**Table of minimum direct gap and ionisation energy for films with (11-20) faces**

We use SIESTA 5.4.2 to calculate, with RPBE, the minimum direct gap and ionisation energy of 7 films with (11-20) faces. The table collects the results. PBE supplies the relaxed structures on which these calculations rest.

```
crystal           crystal structure   film  minimum direct gap (eV)  ionisation energy (eV)
Ga2AsP(11-20)                   R3m  8.0 Å                     1.77                   4.970
AlB2P3(11-20)                  P3m1  8.5 Å                     0.83                   4.972
AlGaPN(11-20)                  P3m1  7.1 Å                     1.20                   5.179
MgZn4Te5(11-20)                 R3m  4.4 Å                     2.84                   5.452
Mg2ZnCdS4(11-20)               P3m1  6.0 Å                     2.91                   5.877
YAlO3(11-20)                   R-3c  8.0 Å                     3.98                   6.125
ZnS(11-20)                   P6_3mc  9.6 Å                     2.94                   6.141
```

The minimum direct gap is largest for YAlO3(11-20) and smallest for AlB2P3(11-20): 3.98 eV against 0.83 eV. Where the minimum direct gap is larger, the ionisation energy tends to be higher too.

Compare Ga2AsP(11-20) and AlB2P3(11-20). The minimum direct gap of Ga2AsP(11-20) is larger, 1.77 eV against 0.83 eV, but its ionisation energy is lower: 4.970 eV against 4.972 eV. The 3 crystals that contain phosphorus have a mean minimum direct gap of 1.27 eV, while the others average 3.17 eV.